We calculated the effective electron mass and band gap of 6 crystals that contain oxygen. The method was TPSS, and the program was VASP 6.6.1. Structural relaxation was done separately, using r2SCAN.

```
crystal	structure	electron mass (mₑ)	band gap (eV)
In2O3	Pbcn	0.142	1.028
CaCu2O2	I4_1/amd	0.242	1.487
SnSiO4	Fmmm	0.542	2.630
TiSiSnO6	P1	1.211	3.667
Mg2SiGeO6	Cc	0.437	3.879
Zr3HfO8	Pmm2	0.823	4.287
```

Of all crystals listed, Zr3HfO8 has the largest band gap (4.287 eV). In2O3 has the smallest band gap (1.028 eV). Sorting by band gap roughly sorts the crystals by effective electron mass as well. Where the band gap is larger, the effective electron mass is usually larger. Mg2SiGeO6 and SnSiO4 run against this trend. Mg2SiGeO6 has the larger band gap (3.879 eV against 2.630 eV). Yet its effective electron mass is smaller, at 0.437 mₑ against 0.542 mₑ.